Crystals that contain niobium and their minimum direct gap, effective electron mass and density

The table below covers 6 crystals that contain niobium. The minimum direct gap, effective electron mass and density in it were calculated with PBE, using VASP.

\begin{tabular}{lrrr}
\hline
crystal & minimum direct gap (eV) & electron mass (mₑ) & density (g/cm³) \\
\hline
YbNbO4 (Cmmm) & 2.33 & 0.9 & 7.02 \\
Sc2TaNbO8 (C2) & 3.61 & 2.4 & 6.02 \\
LaNbO4 (Cmmm) & 2.37 & 0.8 & 5.47 \\
NaLiTaNbSe6 (R3) & 0.70 & 0.4 & 5.41 \\
TaNbO5 (Cmcm) & 1.33 & 0.4 & 4.38 \\
Ba2LaNbS6 (C2/m) & 0.78 & 0.5 & 4.23 \\
\hline
\end{tabular}

So effective electron mass and density tend to rise together, and a larger effective electron mass generally means a higher density. If you compare Ba2LaNbS6 with NaLiTaNbSe6, it goes against the trend. Ba2LaNbS6 has the larger effective electron mass (0.5 mₑ against 0.4 mₑ), and still its density (4.23 g/cm³) is lower than that of NaLiTaNbSe6 (5.41 g/cm³). For density, the two ends are YbNbO4 at 7.02 g/cm³ and Ba2LaNbS6 at 4.23 g/cm³.